Calculated electron affinity, band gap and ionisation energy of films with (010) faces

This table covers 13 films with (010) faces. For each one it gives the electron affinity, band gap and ionisation energy. We calculated these with HSE06@PBE, using GPAW. The relaxation of the structures was done beforehand, with PBEsol.

| crystal | crystal structure | film | electron affinity (eV) | band gap (eV) | ionisation energy (eV) |
|---|---|---|---|---|---|
| AlGaIn2As4(010) | Cm | 8.3 Å | 3.70 | 1.7 | 5.39 |
| ZrHfO4(010) | Pc | 10.1 Å | 2.97 | 5.3 | 8.23 |
| HfO2(010) | P2_12_12 | 10.3 Å | 1.56 | 3.9 | 5.45 |
| AlGa2Sb3(010) | Imm2 | 19.5 Å | 3.81 | 1.0 | 4.86 |
| Al2In2BAs5(010) | Cm | 4.0 Å | 3.58 | 2.2 | 5.79 |
| Na2CdCl4(010) | Pbam | 5.9 Å | 2.62 | 5.3 | 7.96 |
| Ge2SnC3(010) | Imm2 | 15.0 Å, H-capped | 2.31 | 2.4 | 4.75 |
| ZnGeN2(010) | P2_1/c | 6.4 Å | 3.89 | 2.9 | 6.76 |
| SiGeO4(010) | Pmn2_1 | 8.7 Å | 4.70 | 5.1 | 9.79 |
| MgSiP2(010) | Pna2_1 | 8.1 Å | 3.77 | 2.3 | 6.09 |
| BiF3(010) | Pnma | 7.2 Å | 3.53 | 5.9 | 9.42 |
| AgPS3(010) | C2/m | 13.5 Å | 3.58 | 2.6 | 6.18 |
| GeSnN2(010) | Ima2 | 3.8 Å | 3.73 | 1.7 | 5.45 |

The ionisation energy is highest for SiGeO4(010), at 9.79 eV. It is lowest for Ge2SnC3(010), at 4.75 eV. The ionisation energy and the band gap tend to rise together. A crystal with a higher ionisation energy usually has a larger band gap too.

An exception is GeSnN2(010). Its ionisation energy is higher than that of Ge2SnC3(010), at 5.45 eV against 4.75 eV. Its band gap is smaller, though, at 1.7 eV against 2.4 eV. For ionisation energy, AlGaIn2As4(010) and HfO2(010) are almost equal (5.39 eV and 5.45 eV). For band gap, they are clearly apart (1.7 eV and 3.9 eV). Taking only the 3 crystals that contain aluminium, the mean ionisation energy is 5.35 eV. Taking all the others, it is 7.01 eV.